Listed are 8 crystals that contain magnesium and their minimum direct gaps. The calculations used PBE+D3 and were carried out in Quantum ESPRESSO 7.5. Before these calculations, the structures had been relaxed with PBEsol. No calculation lies behind the mean atomic mass. It follows directly from the formula.

| crystal | mean atomic mass (u) | minimum direct gap (eV) |
|---|---|---|
| MgGeAs2 (I-42d) | 61.7 | 0.729 |
| MgCd2Te3 (Imm2) | 105.3 | 1.294 |
| Mg2TeS (P3m1) | 52.1 | 1.542 |
| Mg3P2 (P-3m1) | 27.0 | 1.840 |
| Mg2GeSnN4 (Pc) | 37.0 | 1.885 |
| Mg2SnO4 (spinel) | 33.0 | 2.113 |
| MgO (wurtzite) | 20.2 | 3.518 |
| Mg2SiO4 (Pnma) | 20.1 | 4.873 |

As a rule here, the mean atomic mass is lower in crystals whose minimum direct gap is larger. MgCd2Te3 and MgGeAs2 go against this. Although MgCd2Te3 has the larger minimum direct gap of the two (1.294 eV and 0.729 eV), its mean atomic mass of 105.3 u is higher than the 61.7 u of MgGeAs2. Splitting the table helps here. The 3 crystals that contain oxygen have a mean minimum direct gap of 3.501 eV, the others one of 1.458 eV. The minimum direct gap is largest for Mg2SiO4, at 4.873 eV, and smallest for MgGeAs2, at 0.729 eV.